Using SevenNet-l3i5+D3(BJ) in SevenNet, we calculated the transverse speed of sound, volume per atom and Young's modulus of 13 crystals that contain scandium, and the results are listed below.

```
crystal            transverse speed of sound (km/s)  volume per atom (Å³)  Young's modulus (GPa)
Sc4AlN5 (C2/m)                                  5.7                 10.69                 341.85
Sc4InN5 (R-3m)                                  4.8                 11.51                 303.48
LaSc2AlO6 (R3)                                  4.0                 11.56                 204.70
Sc3Zn2AlO8 (R-3m)                               4.1                 11.35                 188.18
ScIn3O6 (R3)                                    3.1                 12.70                 165.98
ScGaIn2O6 (P-6m2)                               3.2                 12.40                 164.81
ScIn3O6 (R32)                                   3.1                 12.71                 164.09
YScTa2O8 (P2)                                   2.7                 12.31                 139.15
ScAlCu2O4 (P-3m1)                               3.2                 11.32                 136.65
ScTaO4 (I-4m2)                                  2.9                 13.34                 135.07
La3ScO6 (R3)                                    2.7                 15.59                 118.55
LuScO3 (R-3c)                                   2.4                 13.09                 111.18
Sc2AlGaS6 (Cm)                                  3.0                 19.75                  75.69
```

For Young's modulus, the extremes are Sc4AlN5 (341.85 GPa), with the highest value, and Sc2AlGaS6 (75.69 GPa), with the lowest value. In most cases, the crystals with a higher Young's modulus also show a higher transverse speed of sound. Counterexample: YScTa2O8, Young's modulus 139.15 GPa, transverse speed of sound 2.7 km/s, against Sc2AlGaS6, Young's modulus 75.69 GPa, transverse speed of sound 3.0 km/s. The Young's modulus is higher for YScTa2O8, the transverse speed of sound lower. Splitting the table, the 10 entries that contain oxygen come out at a mean Young's modulus of 152.84 GPa, compared with 240.34 GPa for the remainder.

These calculations do not tell us whether all of these crystals can actually be made, and some of them exist only on paper.